## Table of bulk modulus and lattice parameter c for crystals of space group P4/mmm that contain sulfur

For 9 crystals of space group P4/mmm that contain sulfur, the table gives the bulk modulus and lattice parameter c as calculated in GPAW 26.7.0 at the PBE level.

| crystal | bulk modulus (GPa) | c (Å) |
|---|---|---|
| TiPbSO2 | 117.2 | 4.9927 |
| Ge2SeS | 61.1 | 5.5495 |
| YPbPS | 69.9 | 5.8347 |
| PbSnS2 | 53.7 | 5.9195 |
| Sn3PbSeS3 | 53.1 | 5.9469 |
| Sn2Pb2SeS3 | 52.2 | 5.9737 |
| Pb2SeS | 48.4 | 6.1266 |
| Sn2TeS | 45.3 | 6.1630 |
| Pb2TeS | 43.8 | 6.3170 |

TiPbSO2 has the highest bulk modulus in the table, 117.2 GPa, and Pb2TeS has the lowest bulk modulus, 43.8 GPa. Crystals with a higher bulk modulus mostly have a smaller lattice parameter c. The tendency does not hold for YPbPS and Ge2SeS. Although YPbPS has a higher bulk modulus (69.9 GPa against 61.1 GPa), its lattice parameter c of 5.8347 Å is larger than the 5.5495 Å of Ge2SeS. Keep in mind that such calculations do not show whether a crystal can be made. Some of the crystals listed exist only on paper.